**Calculated values of formation energy, effective hole mass and band gap across crystals that contain gallium**

The table lists the formation energy, effective hole mass and band gap of 19 crystals that contain gallium. We calculate all values with r2SCAN in the unnamed plane-wave code.

| crystal | structure | formation energy (eV/atom) | hole mass (mₑ) | band gap (eV) |
|---|---|---|---|---|
| AlGaO3 | R3 | -2.61 | 1.679 | 4.8 |
| AlGa4BN6 | P3m1 | -0.72 | 0.622 | 2.9 |
| K2GaInS4 | I-4 | -1.18 | 0.820 | 2.7 |
| LaGa2BiO6 | P-3m1 | -2.17 | 2.423 | 2.6 |
| Al2Ga3InP6 | P1 | -0.56 | 0.273 | 1.9 |
| Ga2Se2S | Imm2 | -0.74 | 1.115 | 1.8 |
| Ca2GaAgSe4 | I-42m | -1.24 | 2.135 | 1.7 |
| AlGaAg2O4 | P-3m1 | -1.80 | 1.041 | 1.3 |
| Ga2InBN4 | P3m1 | -0.26 | 0.484 | 1.3 |
| GaInCdO4 | R3m | -1.72 | 1.438 | 1.2 |
| Ga5As4P | Cm | -0.47 | 0.143 | 1.2 |
| YGa2InN4 | Cm | -0.48 | 0.582 | 1.2 |
| GaCuS2 | R-3m | -0.50 | 0.635 | 0.8 |
| Al2GaIn2B3P8 | Pm | -0.23 | 0.289 | 0.7 |
| AlGa2Cd3Sb3Te3 | Cm | -0.37 | 0.116 | 0.6 |
| AlGa2In3As3P3 | P31c | -0.40 | 0.185 | 0.6 |
| Ga3SbN4 | Cm | -0.10 | 0.883 | 0.6 |
| Ga2InB3P3N3 | P31m | -0.42 | 0.377 | 0.5 |
| GaB5Sb2As4 | Cm | 0.13 | 0.238 | 0.5 |

A higher formation energy mostly goes with a smaller effective hole mass in this set. One exception is Ga3SbN4: its formation energy is higher than that of Al2Ga3InP6 (-0.10 eV/atom against -0.56 eV/atom), yet its effective hole mass is larger (0.883 mₑ against 0.273 mₑ). The 4 crystals that contain oxygen have a mean effective hole mass of 1.645 mₑ, and the remaining ones a mean effective hole mass of 0.593 mₑ. The largest effective hole mass belongs to LaGa2BiO6 (2.423 mₑ) and the smallest effective hole mass to AlGa2Cd3Sb3Te3 (0.116 mₑ).